Mean nearest-neighbour distance and surface energy of films that contain ruthenium

Table of mean nearest-neighbour distance and surface energy, calculated with PET-OMat-S in UPET, covering 19 films that contain ruthenium.

```
crystal         crystal structure    film  mean nearest-neighbour distance (Å)  surface energy (J/m²)
Hf2NiRu(110)               P4/mmm   6.8 Å                                2.693                   1.72
CoRu2Sn(110)              Heusler   6.5 Å                                2.581                   1.59
Ir2RuSi6(100)              I4/mmm   5.9 Å                                2.413                   1.26
TiRuSi(001)                  Pnma   7.2 Å                                2.433                   2.23
MgZrInRu(110)                P4mm  11.6 Å                                2.777                   1.28
RuGe(110)               CsCl type  12.9 Å                                2.577                   1.17
TiTaRu2(110)               P4/mmm   4.4 Å                                2.585                   2.20
NiCuRu2(11-20)               R-3m   3.9 Å                                2.455                   2.36
NiRuSiGe(100)                P2_1   4.6 Å                                2.356                   1.76
RuSn2(101)                 I4/mcm  10.6 Å                                2.733                   0.89
GaRu2Bi(001)                 P2_1  10.1 Å                                2.597                   0.67
Ru2SiGe(100)                 P2_1  14.4 Å                                2.446                   1.78
Al4CoRu(11-20)               R-3m   8.1 Å                                2.426                   1.42
NbAl2Ru3(010)                Cmmm  19.1 Å                                2.627                   2.09
Na2CoRuO4(010)               C2/m   4.5 Å                                2.048                   1.05
AlRu(110)               CsCl type   6.4 Å                                2.579                   2.11
TiNbRu2(110)               P4/mmm   8.6 Å                                2.640                   2.26
Ni3Ru(100)                   Pmmn   4.1 Å                                2.441                   2.02
PdRuSi4(11-20)               R-3m   4.0 Å                                2.406                   1.07
```

Of all entries, NiCuRu2(11-20) shows the highest surface energy (2.36 J/m²) and GaRu2Bi(001) the lowest (0.67 J/m²). The mean nearest-neighbour distance does not follow the surface energy in any obvious way across these crystals. The 3 crystals that contain titanium have a mean surface energy of 2.23 J/m², the others one of 1.51 J/m².